Work function and density of states near the Fermi level for a set of films that contain hafnium

For 12 films that contain hafnium, I calculated the work function and density of states near the Fermi level with r2SCAN in GPAW. The results are in the table below. For the structures themselves, I relied on an earlier relaxation with PBEsol.

```
crystal,crystal structure,film,work function (eV),DOS within 0.2 eV of the Fermi level (states/eV per atom)
HfC(001),–,"12 Å, Hf at the surface",4.18,0.13
HfCu2P2(0001),P-3m1,12.1 Å,4.44,0.14
Sc5Hf2B14(11-20),–,"11 Å, Hf at the surface",4.13,0.39
Hf2Ge2SbAs(100),–,"8 Å, As at the surface",4.25,0.48
Hf2TiC3(10-10),P-3m1,8.3 Å,3.63,0.49
HfRu(110),CsCl type,11.3 Å,4.42,0.54
HfGeTe(100),P4/nmm,5.8 Å,4.41,0.64
HfNi2Si2(100),I4/mmm,5.6 Å,4.69,0.68
HfTiSi2(010),Pmc2_1,5.1 Å,4.18,0.98
ScHf5(10-10),P-62m,4.8 Å,3.39,1.23
Zr3Hf(11-20),P-6m2,6.4 Å,3.24,1.33
ZrHf(111),–,"10 Å, Hf at the surface",4.48,1.50
```

The density of states near the Fermi level is highest for ZrHf(111) and lowest for HfC(001), at 1.50 states/eV per atom and 0.13 states/eV per atom. In this table, the work function and the density of states near the Fermi level do not appear to be related in any clear way.